# Crystals that contain bismuth and their calculated Young's moduli

For 10 crystals that contain bismuth, the Young's moduli were calculated with PET-MAD-S 1.6, using UPET, and the results are collected in the table. Unlike the other columns, the mean atomic mass needs no calculation. It is fixed by the chemical formula.

```
crystal      structure  mean atomic mass (u)  Young's modulus (GPa)
Bi4Se3SI4           Pm                 134.4                     16
Na4AuBiS4         C2/m                  62.6                     26
Sn2Bi2Te5           Cm                 143.7                     35
NaMgBi          P4/nmm                  85.4                     45
GaIn2BiSb2        Imm2                 125.3                     56
GaInBiSb          P3m1                 128.8                     57
Al2In2BiAs3         Pm                  89.7                     71
SrHfBiSb           R3m                 149.2                     79
TaNb5Bi6            Cm                 158.3                    163
GaIn2BiO6           R3                  60.4                    163
```

The Young's modulus and the mean atomic mass show no clear relation in this table.